The table lists 13 crystals that contain vanadium with their shear modulus, mean nearest-neighbour distance and elastic constant C33. We calculate all values with PET-OMat-S in UPET.

```
crystal    structure  shear modulus (GPa)  mean nearest-neighbour distance (Å)  C33 (GPa)
TaVSe8          P422                31.29                                 2.59       90.0
ZrV6N7           R-3                38.83                                 1.98      382.1
ZrVSiC           R3m                47.79                                 2.26      256.1
Ti2V3Ge3    P6_3/mcm                67.99                                 2.51      260.0
HfVN2            R3m                74.07                                 2.00      325.4
V3Ga2WC2        P3m1               116.07                                 2.21      295.1
VSi2          P6_422               134.36                                 2.49      406.3
ZrVN2         P4/mmm               135.19                                 2.20      515.0
HfTi2V2N5       R-3m               141.22                                 2.12      418.5
HfTi4V2N7        R3m               147.33                                 2.12      428.2
Ta2NbV3N6        P-6               157.07                                 2.00      624.4
Hf2VCN2         P3m1               158.34                                 2.18      430.2
Ta2VC3        I4/mmm               186.49                                 2.15      554.4
```

Crystals with a higher shear modulus mostly have a higher elastic constant C33 as well. An exception is Ti2V3Ge3 against ZrV6N7. Its shear modulus is higher (67.99 GPa against 38.83 GPa), yet its elastic constant C33 is lower (260.0 GPa against 382.1 GPa). Another exception comes from HfTi4V2N7 and ZrVN2. The shear modulus of HfTi4V2N7 is 147.33 GPa, and that of ZrVN2 is 135.19 GPa. So HfTi4V2N7 has the higher shear modulus. Still, its elastic constant C33 of 428.2 GPa is lower than the 515.0 GPa of ZrVN2. The 3 crystals that contain zirconium have a mean shear modulus of 73.94 GPa. The others have a mean of 121.42 GPa. At the top of the shear modulus scale stands Ta2VC3, with 186.49 GPa. At the bottom stands TaVSe8, with 31.29 GPa.